### Change in volume per atom and distance to the site's neighbours across point defects in crystals that contain selenium

The table below lists the calculated change in volume per atom and distance to the site's neighbours of 12 point defects in crystals that contain selenium. All values were obtained with PET-OMat-S in UPET.

\begin{tabular}{lrrrr}
\hline
crystal & crystal structure & defect & change in volume (\%) & mean distance to neighbours (Å) \\
\hline
KLiSe & P4/nmm & Cd-doped, cell of 48 atoms & 1.52 & 2.72 \\
Cd5Se4S & Imm2 & 12.5\% Br & 2.62 & 2.95 \\
RuSe2 & Pa-3 & Bi-doped, cell of 24 atoms & 6.86 & 2.83 \\
Mg2Hg2SeS3 & P3m1 & 25\% Al & -2.22 & 2.43 \\
ZrSe2 & P2\_1/c & 6.25\% Nb & 0.59 & 2.71 \\
Sn2SeO3 & R-3m & P-doped, cell of 24 atoms & 0.11 & 2.57 \\
CdHgSeS & R3m & 14.3\% As & 0.17 & 2.59 \\
Se & P3\_121 & Cl-doped, −0.8\% biaxial strain in the (0001) plane, cell of 27 atoms & 0.77 & 2.67 \\
Cd2TeSe & Pmn2\_1 & 25\% I & 2.98 & 3.12 \\
Cd3SeS2 & P3m1 & 16.7\% Ga & -1.30 & 2.53 \\
Pb3Se2S & Immm & Al-doped, cell of 30 atoms & -1.00 & 2.62 \\
MgSe & rock salt & Te-doped, cell of 54 atoms & 1.04 & 2.87 \\
\hline
\end{tabular}

As a rule, though not without exceptions, the change in volume per atom rises with the distance to the site's neighbours. The tendency does not hold everywhere. For Cd5Se4S with 12.5% Br, the distance to the site's neighbours is 2.95 Å, above the 2.83 Å of Bi-doped RuSe2, but the change in volume per atom of Cd5Se4S with 12.5% Br, 2.62 %, is smaller than that of Bi-doped RuSe2, 6.86 %. The largest change in volume per atom in the table belongs to Bi-doped RuSe2 (6.86 %), the smallest to Mg2Hg2SeS3 with 25% Al (-2.22 %).